Table of density, formation energy and mean nearest-neighbour distance for crystals of space group R3m

Below are the density, formation energy and mean nearest-neighbour distance of 11 crystals of space group R3m. The calculations used r2SCAN as implemented in VASP 6.6.1.

| crystal | density (g/cm³) | formation energy (eV/atom) | mean nearest-neighbour distance (Å) |
|---|---|---|---|
| V6BiSb3 | 8.106 | -0.108 | 2.6686 |
| In5As4N | 5.720 | -0.188 | 2.4981 |
| Co2PtRu2Si10 | 6.261 | -0.369 | 2.3475 |
| Co2Ni2RuSi10 | 5.221 | -0.389 | 2.3018 |
| Sr2LiPt | 4.775 | -0.536 | 2.8855 |
| RuBiO3 | 9.049 | -0.983 | 2.0541 |
| Zr3HfC3N | 8.214 | -1.369 | 2.3071 |
| YSc2Al2N5 | 4.660 | -1.716 | 2.1877 |
| HfTiCO | 9.470 | -1.981 | 2.1882 |
| ScSbO3 | 4.800 | -2.615 | 2.0130 |
| ScTiO3 | 3.908 | -3.142 | 1.9584 |

The mean nearest-neighbour distance and the formation energy tend to rise together: a larger mean nearest-neighbour distance usually comes with a higher formation energy. Sr2LiPt and In5As4N run counter to this tendency. The mean nearest-neighbour distance of Sr2LiPt (2.8855 Å) exceeds that of In5As4N (2.4981 Å), whereas the formation energy of Sr2LiPt (-0.536 eV/atom) is lower than that of In5As4N (-0.188 eV/atom).